**Computed bulk modulus, maximum zone-centre phonon frequency without LO shift and shear modulus of crystals of space group Pmn2_1**

For 7 crystals of space group Pmn2_1, the bulk modulus, maximum zone-centre phonon frequency without LO shift and shear modulus were calculated at the PET-MAD-S 1.6 level in UPET. The results are tabulated below. No calculation was needed for the mean atomic mass, which followed from the formula.

```
crystal  bulk modulus (GPa)  max. phonon at Γ, no LO shift (cm⁻¹)  mean atomic mass (u)  shear modulus (GPa)
Zr2SiGe               121.9                                 329.1                  70.8                 77.0
TaWCN                 290.4                                 706.0                  97.7                193.7
IrAsS                 151.6                                 361.6                  99.7                 93.2
HfIrSi2               170.9                                 389.2                 106.7                 63.1
IrSbS                 127.3                                 335.8                 115.3                 78.8
CdPbTe2                36.0                                 125.4                 143.7                 11.8
IrBiS                 128.3                                 329.4                 144.4                 73.8
```

The upper end of the maximum zone-centre phonon frequency without LO shift range was 706.0 cm⁻¹, for TaWCN. The lower end was 125.4 cm⁻¹, for CdPbTe2. A higher bulk modulus mostly went together with a higher maximum zone-centre phonon frequency without LO shift. The trend did not hold for IrBiS compared with IrSbS. Although IrBiS had the higher bulk modulus (128.3 GPa versus 127.3 GPa), its maximum zone-centre phonon frequency without LO shift (329.4 cm⁻¹) was lower than that of IrSbS (335.8 cm⁻¹).